Crystals that contain titanium: density, effective hole mass and minimum direct gap

Listed are 8 crystals that contain titanium with their density, effective hole mass and minimum direct gap, all computed at the PBEsol level in VASP.

| crystal | structure | density (g/cm³) | hole mass (mₑ) | minimum direct gap (eV) |
|---|---|---|---|---|
| BaTiPbO4 | I4mm | 7.39 | 0.7 | 2.022 |
| HfTi2SiC4 | P3m1 | 5.68 | 1.1 | 0.828 |
| SrLa2TiO6 | R32 | 4.99 | 3.8 | 2.226 |
| Sr3Ti2SnO9 | Cmmm | 5.56 | 1.2 | 2.554 |
| HfTi2SiO8 | P2/m | 5.83 | 1.8 | 1.643 |
| Li4Ti2SiSnO10 | P-4m2 | 3.62 | 1.6 | 3.370 |
| ZrTiPb2O6 | I4mm | 8.09 | 0.5 | 2.557 |
| YTi2CuO6 | Pmn2_1 | 5.26 | 3.8 | 0.822 |

- The density is highest for ZrTiPb2O6 and lowest for Li4Ti2SiSnO10, at 8.09 g/cm³ and 3.62 g/cm³.
- Where the effective hole mass is larger, the density is mostly lower.
- HfTi2SiO8 and Sr3Ti2SnO9 run against the tendency. HfTi2SiO8 has the larger effective hole mass, 1.8 mₑ against 1.2 mₑ, yet the higher density, 5.83 g/cm³ against 5.56 g/cm³.
- The same reversal holds for YTi2CuO6 relative to Li4Ti2SiSnO10: a larger effective hole mass (3.8 mₑ against 1.6 mₑ) together with a higher density (5.26 g/cm³ against 3.62 g/cm³).

Calculations of this kind do not show whether all of these crystals can be made. Some exist only on paper.